For 8 crystals that contain sulfur we computed the minimum direct gaps at the PW91 level in GPAW 26.7.0. The results are given in the following table. All calculations start from structures relaxed with PBE. The mean atomic mass in the table comes straight from the formula, not from the calculations.

```
crystal     structure  mean atomic mass (u)  minimum direct gap (eV)
Ca4Al6SO12      I-43m                 23.75                    3.739
Mg3SeS2          P3m1                 36.00                    2.626
AlGaS3           C2/m                 38.58                    1.190
Cr2S3             R-3                 40.03                    0.589
ZnCd3Se3S          Pm                 83.95                    0.618
HfPbSO2        P4/mmm                 89.95                    1.514
Cd4Te2SeS          Pm                101.98                    0.291
SnPb5Se2S4       C2/m                120.07                    0.249
```

Of all the crystals listed, Ca4Al6SO12 has the largest minimum direct gap at 3.739 eV, while SnPb5Se2S4 has the smallest at 0.249 eV. On the whole, the mean atomic mass goes down as the minimum direct gap goes up: where the minimum direct gap is larger, the mean atomic mass is mostly lower. For HfPbSO2 against Cr2S3 it works the other way: the larger minimum direct gap belongs to HfPbSO2 (1.514 eV against 0.589 eV), but the mean atomic mass of HfPbSO2 is higher (89.95 u against 40.03 u).